Band gap and volume per atom of crystals of space group Cmmm that contain indium

Calculations with PBE, run in Quantum ESPRESSO, gave the band gap and volume per atom of 21 crystals of space group Cmmm that contain indium, which are listed in the table.

```json
[
  {"crystal": "Al3InN4", "band gap (eV)": 2.908, "volume per atom (Å³)": 9.66},
  {"crystal": "ScAl2InN4", "band gap (eV)": 1.811, "volume per atom (Å³)": 10.60},
  {"crystal": "Sc2AlInN4", "band gap (eV)": 0.958, "volume per atom (Å³)": 11.16},
  {"crystal": "Sc4AlInN6", "band gap (eV)": 0.481, "volume per atom (Å³)": 11.33},
  {"crystal": "VInO4", "band gap (eV)": 0.591, "volume per atom (Å³)": 11.59},
  {"crystal": "ScAlIn2N4", "band gap (eV)": 0.812, "volume per atom (Å³)": 11.75},
  {"crystal": "ScGaIn2N4", "band gap (eV)": 0.516, "volume per atom (Å³)": 11.95},
  {"crystal": "ScInN2", "band gap (eV)": 1.018, "volume per atom (Å³)": 12.27},
  {"crystal": "NbInO4", "band gap (eV)": 2.011, "volume per atom (Å³)": 12.69},
  {"crystal": "YSc2InN4", "band gap (eV)": 0.800, "volume per atom (Å³)": 12.73},
  {"crystal": "TaInO4", "band gap (eV)": 2.471, "volume per atom (Å³)": 12.73},
  {"crystal": "YScInN3", "band gap (eV)": 0.436, "volume per atom (Å³)": 13.20},
  {"crystal": "YIn3N4", "band gap (eV)": 0.000, "volume per atom (Å³)": 13.43},
  {"crystal": "Na7InO4", "band gap (eV)": 0.000, "volume per atom (Å³)": 17.90},
  {"crystal": "In3Ni2Cu", "band gap (eV)": 0.000, "volume per atom (Å³)": 17.96},
  {"crystal": "In3Ni2Au", "band gap (eV)": 0.000, "volume per atom (Å³)": 19.32},
  {"crystal": "Al3In", "band gap (eV)": 0.000, "volume per atom (Å³)": 19.34},
  {"crystal": "InAg2Sn", "band gap (eV)": 0.000, "volume per atom (Å³)": 21.56},
  {"crystal": "AlIn", "band gap (eV)": 0.000, "volume per atom (Å³)": 22.23},
  {"crystal": "NbInS4", "band gap (eV)": 0.000, "volume per atom (Å³)": 23.11},
  {"crystal": "BaHfInSi2", "band gap (eV)": 0.000, "volume per atom (Å³)": 24.31}
]
```

For VInO4 0.591 eV, NbInO4 2.011 eV, TaInO4 2.471 eV, which differed only in one element taken from further down the same group, the band gap rose at each step. Crystals with a larger band gap mostly had a smaller volume per atom. The tendency did not hold for TaInO4 and Sc4AlInN6. Although the band gap of TaInO4 was larger (2.471 eV, compared with 0.481 eV), its volume per atom came out larger (12.73 Å³, compared with 11.33 Å³). The volumes from PBE were probably slightly larger than measured ones, which made the densities slightly too low.